**Calculated outward shift of the neighbours and defect formation energy for point defects in crystals that contain carbon**

This entry collects outward shift of the neighbours and defect formation energy of 15 point defects in crystals that contain carbon, each obtained with PET-OMAD-S in UPET 0.3.1.

| crystal | crystal structure | defect | mean outward shift of neighbours (Å) | defect formation energy (eV) |
|---|---|---|---|---|
| TiTaCN | R3m | Ti vacancy, cell of 27 atoms | 0.05 | 4.5 |
| WSiC2 | P3m1 | Si vacancy, cell of 35 atoms | 0.17 | 4.0 |
| MoSi4C5 | R3m | C-on-Si antisite (site 4 of 4), cell of 40 atoms | −0.22 | 3.2 |
| Nb2AlC | P6_3/mmc | Al vacancy, cell of 31 atoms | −0.01 | 2.7 |
| NbCr2Al2MoC2 | P3m1 | Mo vacancy, cell of 31 atoms | −0.08 | 2.3 |
| YC6 | P6_3/mmc | C vacancy, cell of 41 atoms | 0.07 | 2.0 |
| HfTi2CN2 | P3m1 | C vacancy, cell of 23 atoms | 0.07 | 1.5 |
| Ti4AlGaC2 | P-6m2 | Ti-on-Ga antisite, cell of 32 atoms | 0.01 | 1.3 |
| MoSi3C4 | P3m1 | C vacancy (site 3 of 4), cell of 31 atoms | −0.13 | 1.3 |
| HfSiC2 | P3m1 | Si-on-C antisite (next to 1 Hf and 3 Si), cell of 32 atoms | 0.27 | 1.3 |
| Nb2CN | P3m1 | C vacancy, cell of 35 atoms | 0.00 | 0.3 |
| Si5C3 | Pm | C vacancy (site 2 of 3), cell of 31 atoms | −0.17 | 0.1 |
| Si2GeC | R3m | Si-on-C antisite, cell of 28 atoms | 0.30 | −0.5 |
| TiTa2C3 | Immm | Ti-on-Ta antisite, cell of 30 atoms | −0.02 | −0.6 |
| Si4GeC3 | P-43m | C vacancy, cell of 31 atoms | 0.07 | −0.7 |

In this set, outward shifts of the neighbours and defect formation energies vary without any clear connection. The mean outward shift of the neighbours is −0.14 Å for the 3 crystals that contain molybdenum and 0.07 Å for all others. The outward shift of the neighbours ranges from −0.22 Å for the C-on-Si antisite in MoSi4C5 to 0.30 Å for the Si-on-C antisite in Si2GeC.

The defects are neutral, and their energies are for atoms exchanged with the pure elements.